Exercise: comparing transverse speed of sound, volume per atom and Poisson's ratio across crystals of space group C2

We start from a table of 11 crystals of space group C2. For each one it gives the transverse speed of sound, volume per atom and Poisson's ratio, as calculated with PET-OMat-S in UPET. These results do not settle whether each crystal can be made, and a few of them exist only on paper.

| crystal | transverse speed of sound (km/s) | volume per atom (Å³) | Poisson's ratio |
|---|---|---|---|
| HfAg2WO6 | 1.540 | 16.88 | 0.38 |
| Mg2Cd2Te3Se | 1.690 | 33.50 | 0.34 |
| Mg4Hg2Te4SeS | 1.673 | 32.09 | 0.34 |
| V4Pd5Pt3 | 2.593 | 14.54 | 0.31 |
| Mg2Hg2Ge3PbAs8 | 1.979 | 27.22 | 0.30 |
| Zn2Sn2As3P | 2.464 | 25.51 | 0.26 |
| HfWSi2Ge2 | 3.117 | 15.67 | 0.24 |
| HfTiSi3Ge | 3.611 | 15.72 | 0.22 |
| ZrTi2TaSi6Ge2 | 3.986 | 15.42 | 0.21 |
| ZrTi2VSi6Ge2 | 4.344 | 14.93 | 0.21 |
| ZrTi2NbSi6Ge2 | 4.258 | 15.45 | 0.21 |

Crystals with a higher transverse speed of sound mostly have a lower Poisson's ratio. Not every pair follows this. Although V4Pd5Pt3 has a higher transverse speed of sound than Mg2Hg2Ge3PbAs8 (2.593 km/s against 1.979 km/s), its Poisson's ratio is higher (0.31 against 0.30). If we separate the 5 crystals that contain silicon from the rest, the mean Poisson's ratio is 0.22 for the first group and 0.32 for the second.